## Electron affinity, minimum direct gap, ionisation energy and mean nearest-neighbour distance in a set of films that contain indium

For 11 films that contain indium, the electron affinity, minimum direct gap, ionisation energy and mean nearest-neighbour distance were calculated with PBEsol, using VASP 6.6.1, and the results are collected in the following table.

| crystal | crystal structure | film | electron affinity (eV) | minimum direct gap (eV) | ionisation energy (eV) | mean nearest-neighbour distance (Å) |
|---|---|---|---|---|---|---|
| Al2InP3(100) | Imm2 | 5.9 Å | 5.01 | 0.74 | 5.54 | 2.3724 |
| In2TeS(100) | Pmn2_1 | 6.3 Å | 4.79 | 0.25 | 4.97 | 2.6011 |
| Al5InAs3P3(010) | Cm | 17.9 Å | 4.46 | 1.43 | 5.31 | 2.3990 |
| InAlN2(010) | Pna2_1 | 10.0 Å | 4.31 | 1.28 | 5.59 | 1.9181 |
| GaInAsP(010) | Pm | 10.2 Å | 4.14 | 0.93 | 5.07 | 2.4167 |
| Ga2In3Sb5(100) | C2 | 20.1 Å | 4.09 | 0.60 | 4.63 | 2.7434 |
| AlIn2P3(010) | Cc | 7.0 Å | 3.89 | 1.49 | 5.38 | 2.4013 |
| GaInSb2(100) | Pmn2_1 | 4.4 Å | 3.78 | 1.28 | 5.06 | 2.6526 |
| LiInCl2(001) | – | 9 Å, Li at the surface | 3.53 | 2.56 | 5.93 | 2.4163 |
| Sc2InN3(10-10) | P-3m1 | 11.2 Å | 3.41 | 0.39 | 3.74 | 2.1219 |
| YSc2InN4(100) | I-4m2 | 11.6 Å | 2.79 | 0.98 | 3.76 | 2.2202 |

A tendency can be seen in the table: a higher ionisation energy mostly comes with a larger minimum direct gap. Not every pair follows this pattern. For Al2InP3(100) the ionisation energy is 5.54 eV and for GaInSb2(100) it is 5.06 eV, so Al2InP3(100) has the higher ionisation energy, yet the minimum direct gap of Al2InP3(100), 0.74 eV, is smaller than the 1.28 eV of GaInSb2(100). Of the crystals listed, LiInCl2(001) has the largest minimum direct gap, 2.56 eV, and In2TeS(100) the smallest, 0.25 eV.